In this section we compare 12 films that contain silicon. With PET-OMAD-S in UPET 0.3.1, we calculate their mean nearest-neighbour distance and surface energy, which the table lists.

```
crystal           crystal structure    film  mean nearest-neighbour distance (Å)  surface energy (J/m²)
CaAl2SiPb(11-20)               P3m1   8.7 Å                               2.6469                   0.68
Mg2ZnSi2(001)                  P2/c  13.3 Å                               2.5442                   0.83
Si4GeC(010)                    Imm2   7.3 Å                               2.1470                   1.32
Pd2SiGe(010)                 Pmc2_1  12.6 Å                               2.4338                   1.63
PtSi(010)                      Pnma   5.4 Å                               2.3836                   1.67
PdPtSi(10-10)                 P-62m   5.6 Å                               2.3971                   1.86
SiC4(10-11)                    R-3m   7.1 Å                               1.5477                   1.89
TiSiGe(110)                    F222   4.3 Å                               2.4887                   1.97
W2MoSi4Ge2(100)                Fmm2   4.6 Å                               2.5390                   1.98
TaSi2(0001)                  P6_422   8.8 Å                               2.5518                   2.27
TiV4Si3(101)                 I4/mcm  10.6 Å                               2.4469                   2.32
W3MoSi8(010)                   Cmmm   7.9 Å                               2.5457                   2.47
```

Of all the crystals here, CaAl2SiPb(11-20) shows the largest mean nearest-neighbour distance, at 2.6469 Å, while SiC4(10-11) shows the smallest mean nearest-neighbour distance, at 1.5477 Å. For this set of crystals, knowing the mean nearest-neighbour distance tells us little about the surface energy. With a mean nearest-neighbour distance of 2.5442 Å for Mg2ZnSi2(001) and 2.5518 Å for TaSi2(0001), the two crystals are almost equal in this respect, yet the surface energy is 0.83 J/m² for Mg2ZnSi2(001) and 2.27 J/m² for TaSi2(0001).